Comparison of band gap and effective electron mass across crystals that contain lead

Each row gives the calculated band gap and effective electron mass for one of 14 crystals that contain lead. The calculations used PW91, run in FLEUR. The structures used here are those obtained by relaxation with PBE.

<table>
<tr><th>crystal</th><th>structure</th><th>band gap (eV)</th><th>electron mass (mₑ)</th></tr>
<tr><td>CsPbCl3</td><td>cubic perovskite</td><td>2.201</td><td>0.287</td></tr>
<tr><td>HfPbO3</td><td>cubic perovskite</td><td>2.389</td><td>0.279</td></tr>
<tr><td>CaPbTe2</td><td>P4/mmm</td><td>1.089</td><td>0.138</td></tr>
<tr><td>Cs2SnPbCl6</td><td>P4/mmm</td><td>1.463</td><td>0.251</td></tr>
<tr><td>ZnPbTeSe</td><td>R3m</td><td>0.330</td><td>0.220</td></tr>
<tr><td>MgPbTeSe</td><td>R3m</td><td>0.572</td><td>0.228</td></tr>
<tr><td>CaPbS2</td><td>P4/mmm</td><td>0.775</td><td>0.160</td></tr>
<tr><td>Pb2SeS</td><td>Pmm2</td><td>0.465</td><td>0.127</td></tr>
<tr><td>CsPbF3</td><td>cubic perovskite</td><td>2.967</td><td>0.449</td></tr>
<tr><td>CdPbF4</td><td>P4/mmm</td><td>2.946</td><td>0.501</td></tr>
<tr><td>CdPbSeS</td><td>P3m1</td><td>0.924</td><td>0.231</td></tr>
<tr><td>CsPbBr3</td><td>cubic perovskite</td><td>1.783</td><td>0.227</td></tr>
<tr><td>CaZrTiPbO6</td><td>F-43m</td><td>2.503</td><td>0.674</td></tr>
<tr><td>CsPbI3</td><td>cubic perovskite</td><td>1.491</td><td>0.180</td></tr>
</table>

Where the band gap is larger, the effective electron mass is mostly larger too. An exception is CaPbTe2. With a larger band gap than ZnPbTeSe (1.089 eV and 0.330 eV), it has the smaller effective electron mass (0.138 mₑ and 0.220 mₑ). The effective electron mass decreases at every step along CsPbF3 0.449 mₑ, CsPbCl3 0.287 mₑ, CsPbBr3 0.227 mₑ, CsPbI3 0.180 mₑ, where a single element is replaced by the one below it in the same group. Averaged over the 3 crystals that contain sulfur, the effective electron mass is 0.173 mₑ. The remaining crystals average 0.312 mₑ. CaZrTiPbO6 shows the largest effective electron mass of the set, 0.674 mₑ, and Pb2SeS the smallest, 0.127 mₑ.